**Table of density of states near the Fermi level, degree of spin polarisation near the Fermi level and net spin moment per atom for crystals of space group Cmmm**

Calculations with PBE in FLEUR MaX-R8.1 gave the density of states near the Fermi level, degree of spin polarisation near the Fermi level and net spin moment per atom shown here for 10 crystals of space group Cmmm. The crystal structures were relaxed beforehand with PBEsol. The mean atomic mass is not a calculated result. It follows from the chemical formula.

| crystal | mean atomic mass (u) | DOS within 0.2 eV of the Fermi level (states/eV per atom) | degree of spin polarisation (%) | net moment per atom (μB) |
|---|---|---|---|---|
| Co2RhRu | 80 | 1.3 | 1.56 | 0.5 |
| TaMn3Zn4 | 76 | 0.6 | 14.28 | 1.0 |
| Mn2AlB2 | 32 | 0.5 | 15.56 | 0.1 |
| Fe2GeO | 50 | 0.7 | 37.02 | 1.2 |
| CrNiF4 | 31 | 0.6 | 50.05 | 0.9 |
| FeCo2Sn3 | 88 | 1.0 | 57.43 | 0.3 |
| Mn3Co2Ni | 57 | 0.8 | 62.95 | 2.1 |
| Fe2CoPd | 69 | 0.8 | 65.03 | 1.8 |
| CoAg | 83 | 1.1 | 73.34 | 0.8 |
| NbVO4 | 35 | 0.6 | 82.66 | 0.3 |

The density of states near the Fermi level is highest for Co2RhRu (1.3 states/eV per atom) and lowest for Mn2AlB2 (0.5 states/eV per atom). Crystals with a higher mean atomic mass tend to have a higher density of states near the Fermi level. An exception is TaMn3Zn4: its mean atomic mass is higher than that of Fe2GeO (76 u against 50 u), but its density of states near the Fermi level is lower (0.6 states/eV per atom against 0.7 states/eV per atom).